The table lists minimum direct gaps for 8 crystals of space group P2_12_12, calculated with PBEsol in Quantum ESPRESSO. The mean atomic mass is not a calculated result but follows from the formula.

| crystal | minimum direct gap (eV) | mean atomic mass (u) |
|---|---|---|
| NaAgH2O2 | 2.29 | 27 |
| NbAlO4 | 2.59 | 31 |
| HfTiO4 | 2.74 | 48 |
| MgNb2O6 | 3.01 | 34 |
| HfSnO4 | 3.06 | 60 |
| HfGeO4 | 3.12 | 53 |
| HfO2 | 3.80 | 70 |
| ZrHfO4 | 4.42 | 56 |

ZrHfO4 has the largest minimum direct gap in the table, 4.42 eV. The smallest minimum direct gap, 2.29 eV, belongs to NaAgH2O2. A larger minimum direct gap generally goes with a higher mean atomic mass in this set. Against this tendency, MgNb2O6 has a larger minimum direct gap than HfTiO4 (3.01 eV against 2.74 eV) and still a lower mean atomic mass (34 u against 48 u). With almost equal minimum direct gap, 3.01 eV for MgNb2O6 and 3.06 eV for HfSnO4, the two differ clearly in mean atomic mass: 34 u against 60 u.